For 8 crystals with the fcc structure, the longitudinal speed of sound and phonon-limited resistivity at 300 K given here were obtained from PBEsol calculations carried out with ABINIT.

| crystal | longitudinal speed of sound (km/s) | resistivity from phonons at 300 K (μΩ cm) |
|---|---|---|
| Cu | 5.19 | 1.6 |
| Al | 6.88 | 2.3 |
| Au | 3.31 | 2.5 |
| Rh | 6.42 | 4.0 |
| Pt | 4.18 | 8.1 |
| Pd | 4.77 | 8.2 |
| Ca | 4.20 | 10.0 |
| Ti | 5.87 | 36.7 |

Of all the crystals in the table, Al shows the highest longitudinal speed of sound (6.88 km/s) and Au the lowest (3.31 km/s). Within this set, knowing the phonon-limited resistivity at 300 K of a crystal says little about its longitudinal speed of sound.